We look at the distance to the site's neighbours, density of states near the Fermi level and change in volume per atom of 7 point defects in crystals that contain gold. The numbers are calculated, not measured. The method is PBEsol, and the program is the unnamed code.

```
crystal    crystal structure                                                               defect  mean distance to neighbours (Å)  DOS within 0.4 eV of the Fermi level (states/eV per atom)  change in volume (%)
Hf2Au                 I4/mmm  V-doped, −0.75% biaxial strain in the (001) plane, cell of 27 atoms                           3.0074                                                      0.567                -1.035
In3Au2Sn                R-3m                                                             8.33% Cd                           2.9381                                                      0.336                 1.136
CuAuSn2                 P312                                                             11.1% Ag                           2.8394                                                      0.356                 1.090
AuPt7                  Fm-3m                                                             3.57% Pd                           2.7801                                                      1.272                -0.130
Ti3Au                  Pm-3n                                                               25% Ni                           2.7523                                                      1.139                -2.299
Ni3Au3Sn2               R-3m                                                             8.33% Zn                           2.6387                                                      0.475                -0.897
Zn6Ni5Au                Pmmm                                           Co-doped, cell of 24 atoms                           2.5466                                                      0.403                -0.126
```

- In3Au2Sn with 8.33% Cd has the largest change in volume per atom here, 1.136 %. Ti3Au with 25% Ni has the smallest, -2.299 %.
- A higher density of states near the Fermi level usually means a smaller change in volume per atom in this table. The link is a tendency, not an exact one.
- One exception is AuPt7 with 3.57% Pd against V-doped Hf2Au. AuPt7 with 3.57% Pd has the higher density of states near the Fermi level (1.272 states/eV per atom against 0.567 states/eV per atom). Yet its change in volume per atom is larger: -0.130 % against -1.035 %.
- Split the table into two groups. The 3 crystals that contain tin average 0.443 % in change in volume per atom. The rest average -0.897 %.